The following values of formation energy, density and mean nearest-neighbour distance were computed for 18 crystals of space group Fm-3m. All calculations were performed with r2SCAN+rVV10 in VASP 6.6.1.

```
crystal	formation energy (eV/atom)	density (g/cm³)	mean nearest-neighbour distance (Å)
Ba2TiTaO6	-3.442	7.53	2.1862
Ba2ZnWO6	-2.787	7.74	2.1359
HfTiPb2O6	-2.775	9.51	2.1400
Sr2ZnWO6	-2.763	6.90	2.1083
TiSnPb2O6	-2.187	8.86	2.1334
Mg2Sc6N	-0.518	2.91	2.4405
TiIr7	-0.409	20.31	2.7206
TiRh7	-0.353	11.59	2.6898
AlPt7	-0.352	19.29	2.7673
TiPd7	-0.328	11.15	2.7535
AlRh7	-0.280	11.40	2.6799
Mg2Sc6C	-0.259	2.80	2.4780
AlIr7	-0.245	20.19	2.7123
TaMo3	-0.121	12.10	2.7542
VMo3	-0.106	9.40	2.6885
Rh7W	-0.105	13.58	2.6939
NbMo3	-0.095	9.83	2.7542
Cu7W	0.364	10.76	2.5785
```

The mean nearest-neighbour distance ranges from 2.1083 Å for Sr2ZnWO6 to 2.7673 Å for AlPt7. Crystals with a higher density are generally found to have a larger mean nearest-neighbour distance as well, although the trend is not followed in every case. Exceptions do occur. For TiSnPb2O6, a density of 8.86 g/cm³ is found together with a mean nearest-neighbour distance of 2.1334 Å, and for Mg2Sc6C, a density of 2.80 g/cm³ together with a mean nearest-neighbour distance of 2.4780 Å. Thus TiSnPb2O6 has the higher density, but its mean nearest-neighbour distance is smaller.